We calculate the minimum direct gaps of 13 crystals that contain yttrium with G0W0@PBE, using VASP 6.6.1, and collect the results in the table below. The structures come from a prior relaxation with PBEsol. We compute the mean atomic mass from the formula rather than from the simulations.

| crystal | structure | mean atomic mass (u) | minimum direct gap (eV) |
|---|---|---|---|
| YF3 | ReO3 type | 36 | 11.15 |
| YAlO3 | R-3c | 33 | 7.20 |
| LaYAl2O6 | R32 | 38 | 6.94 |
| YCl3 | P6_3/m | 49 | 6.17 |
| YAlO3 | P6_3/mmc | 33 | 5.92 |
| YAlO3 | I4/mcm | 33 | 5.55 |
| RbYTiO4 | I4mm | 41 | 4.68 |
| YInO3 | R32 | 50 | 4.22 |
| YAlInN3 | P2_1 | 45 | 3.23 |
| LiYTe2 | R-3m | 88 | 3.03 |
| YGaN2 | P-4m2 | 47 | 2.60 |
| YScGaN3 | P3m1 | 41 | 2.59 |
| Y2TeSe2 | I-4m2 | 93 | 1.60 |

The minimum direct gap is largest for YF3, at 11.15 eV, and smallest for Y2TeSe2, at 1.60 eV. The mean atomic mass and the minimum direct gap tend to run in opposite directions: where the mean atomic mass is higher, the minimum direct gap is usually smaller. A comparison of YInO3 and YScGaN3 runs against this tendency. YInO3 has the higher mean atomic mass of the two (50 u against 41 u), while its minimum direct gap (4.22 eV) is larger than that of YScGaN3 (2.59 eV). The 3 crystals that contain nitrogen have a mean minimum direct gap of 2.81 eV, and the others have one of 5.65 eV.